### Drude plasma energy, volume per atom and basal-plane product of resistivity and mean free path for a set of crystals that contain silicon

The table below lists the Drude plasma energy, volume per atom and basal-plane product of resistivity and mean free path of 9 crystals that contain silicon, calculated with r2SCAN in the unnamed plane-wave code.

| crystal | structure | Drude plasma energy (eV) | volume per atom (Å³) | basal-plane product of resistivity and mean free path (×10⁻¹⁶ Ω m²) |
|---|---|---|---|---|
| HfNi2Si2 | I4/mmm | 5.50 | 13.34 | 11.9 |
| ZrNi2Si2 | I4/mmm | 5.36 | 13.56 | 11.7 |
| TaNi2Si2 | I4/mmm | 4.06 | 12.65 | 14.7 |
| NbSiC2 | R3m | 3.75 | 12.30 | 15.4 |
| NbNi2Si2 | I4/mmm | 3.64 | 12.76 | 16.3 |
| WSiC2 | R3m | 3.55 | 11.62 | 13.4 |
| Ti3MoSi2 | P-3m1 | 3.44 | 14.77 | 16.1 |
| VSiC2 | R3m | 3.29 | 10.91 | 17.0 |
| MoSiC2 | R3m | 2.99 | 11.61 | 15.6 |

At the top of the Drude plasma energy range sits HfNi2Si2 with 5.50 eV. At the bottom is MoSiC2 with 2.99 eV. By and large, basal-plane product of resistivity and mean free path decreases as Drude plasma energy increases across these crystals. Against the tendency, NbSiC2 shows a higher Drude plasma energy than WSiC2 (3.75 eV vs. 3.55 eV), while its basal-plane product of resistivity and mean free path is larger (15.4 ×10⁻¹⁶ Ω m² vs. 13.4 ×10⁻¹⁶ Ω m²). Mean Drude plasma energy: 4.64 eV for the 4 crystals that contain nickel, 3.40 eV for all others.